## Calculated lattice parameter b, lattice parameter a and band gap of crystals of space group Cmm2 that contain sulfur

The table below lists the lattice parameter b, lattice parameter a and band gap of 6 crystals of space group Cmm2 that contain sulfur. I calculate all values with LDA in GPAW.

| crystal | b (Å) | a (Å) | band gap (eV) |
|---|---|---|---|
| ZnAl2Se2S2 | 7.49 | 7.35 | 2.0 |
| VCu3Se2S2 | 7.70 | 7.42 | 0.8 |
| TaCu3Se2S2 | 7.83 | 7.57 | 1.6 |
| ZnIn2Se2S2 | 7.99 | 7.78 | 0.9 |
| ZnCd3Se2S2 | 8.17 | 8.11 | 0.8 |
| NbAg3Te2S2 | 8.80 | 8.16 | 1.0 |

The lattice parameter a is largest for NbAg3Te2S2, at 8.16 Å, and smallest for ZnAl2Se2S2, at 7.35 Å. The lattice parameter b and the lattice parameter a rank the crystals in exactly the same way.